The table lists degree of spin polarisation near the Fermi level, density of states near the Fermi level and maximum atomic spin moment for 9 crystals of three elements, calculated at the revPBE level with Quantum ESPRESSO 7.5. The underlying crystal structures were obtained by relaxation with PBE.

| crystal | structure | degree of spin polarisation (%) | DOS within 0.2 eV of the Fermi level (states/eV per atom) | max. spin moment of an atom (μB) |
|---|---|---|---|---|
| Mn3CrO6 | R3 | 98.6 | 0.479 | 3.54 |
| Co4AgRh | P-6 | 67.1 | 0.820 | 1.89 |
| AlCo6Mo | P-6m2 | 66.0 | 1.129 | 1.06 |
| CaFeO2 | P4/mmm | 64.2 | 0.449 | 2.67 |
| LaFeO3 | cubic perovskite | 52.0 | 0.443 | 2.68 |
| ScFePd | Imma | 42.1 | 0.887 | 2.49 |
| ZrFePd | Imma | 39.8 | 1.081 | 2.34 |
| MnNiH4 | Cmmm | 20.7 | 0.218 | 2.60 |
| V3CrO6 | R3 | 10.8 | 1.272 | 1.22 |

- Crystals with a higher density of states near the Fermi level mostly have a smaller maximum atomic spin moment.
- Mn3CrO6 and MnNiH4 run against this trend. The density of states near the Fermi level of Mn3CrO6 is higher (0.479 states/eV per atom against 0.218 states/eV per atom), but its maximum atomic spin moment is larger (3.54 μB against 2.60 μB).
- The density of states near the Fermi level ranges from 0.218 states/eV per atom for MnNiH4 to 1.272 states/eV per atom for V3CrO6.